Calculations with r2SCAN in VASP provided the maximum gap near the Fermi level and defect formation energy for the 16 point defects in crystals that contain sulfur in the following table.

| crystal | crystal structure | defect | max. gap near the Fermi level (eV) | defect formation energy (eV) |
|---|---|---|---|---|
| ZrHfTeS3 | – | Zr vacancy, sheet, cell of 35 atoms | 0.6 | 6.457 |
| MnS | I-4m2 | S interstitial, cell of 33 atoms | 0.7 | 4.583 |
| Mg3CdTeS3 | P3m1 | S vacancy (next to 3 Cd and 1 Mg), cell of 31 atoms | 1.2 | 3.537 |
| ZrSeS | Imma | S vacancy, cell of 23 atoms | 0.7 | 3.405 |
| Cd2SeS | P-4m2 | Se vacancy, cell of 31 atoms | 1.8 | 3.092 |
| NaCrS2 | R-3m | Na vacancy, cell of 27 atoms | 1.6 | 2.909 |
| RbInS2 | I4/mcm | S vacancy, cell of 31 atoms | 1.8 | 2.795 |
| ZrSnSe2S2 | P-4 | Se-on-Sn antisite (next to 4 Se), cell of 24 atoms | 1.1 | 2.642 |
| LiHS | Pmc2_1 | S vacancy (site 2 of 2), cell of 23 atoms | 4.2 | 2.514 |
| MgAl2S4 | spinel | Al-on-Mg antisite, cell of 28 atoms | 2.8 | 2.215 |
| In4Te5S | Cm | Te vacancy (site 3 of 3), cell of 29 atoms | 1.2 | 1.032 |
| Mg8TeSe3S4 | P3m1 | S interstitial, cell of 49 atoms | 2.1 | 0.944 |
| ZnHgS2 | R3m | S vacancy (next to 3 Hg and 1 Zn), cell of 27 atoms | 1.8 | 0.833 |
| TiS3 | – | S vacancy (3-fold site), sheet, cell of 31 atoms | 0.7 | 0.296 |
| YTlS2 | R-3m | Y-on-Tl antisite, cell of 28 atoms | 1.8 | -0.094 |
| SnPb4Se3S2 | R-3m | O interstitial, cell of 31 atoms | 0.4 | -0.420 |

Sorting the entries by maximum gap near the Fermi level gives no recognizable pattern in the defect formation energy. At 6.457 eV, the defect formation energy of the Zr vacancy in ZrHfTeS3 is the highest in the table, while the O interstitial in SnPb4Se3S2 has the lowest, -0.420 eV. Taking only the 3 crystals that contain zirconium, the mean defect formation energy comes to 4.168 eV. The remaining crystals give 1.864 eV.

All defects here carry no charge. Their energies refer to atoms exchanged with the pure elements.